**Point defects in crystals that contain cobalt compared by density of states near the Fermi level, change in volume per atom and distance to the site's neighbours**

Below, density of states near the Fermi level, change in volume per atom and distance to the site's neighbours for 6 point defects in crystals that contain cobalt. All of it was calculated in the unnamed plane-wave code at the HISS level.

| crystal | crystal structure | defect | DOS within 0.4 eV of the Fermi level (states/eV per atom) | change in volume (%) | mean distance to neighbours (Å) |
|---|---|---|---|---|---|
| FeCo2Si | Heusler | Pb-doped, cell of 32 atoms | 0.1 | 3.5 | 2.5565 |
| Co3Si | P6_3/mmc | Sb-doped, cell of 24 atoms | 0.4 | 3.5 | 2.4932 |
| TiCo2 | cubic Laves | Cu-doped, cell of 24 atoms | 0.7 | 1.3 | 2.3198 |
| Hf4Co7Ge6 | Im-3m | 14.3% Ni | 0.4 | 1.1 | 2.5087 |
| AlCo | CsCl type | Zn-doped, cell of 32 atoms | 0.1 | 0.2 | 2.4466 |
| Ti4Co7Ge6 | Im-3m | Ga-doped, cell of 34 atoms | 0.6 | 0.0 | 2.3880 |

A higher density of states near the Fermi level usually comes with a smaller distance to the site's neighbours here, with some exceptions. The trend fails for Hf4Co7Ge6 with 14.3% Ni and Zn-doped AlCo. Hf4Co7Ge6 with 14.3% Ni leads in density of states near the Fermi level, 0.4 states/eV per atom to 0.1 states/eV per atom, and yet its distance to the site's neighbours of 2.5087 Å is larger than the 2.4466 Å of Zn-doped AlCo.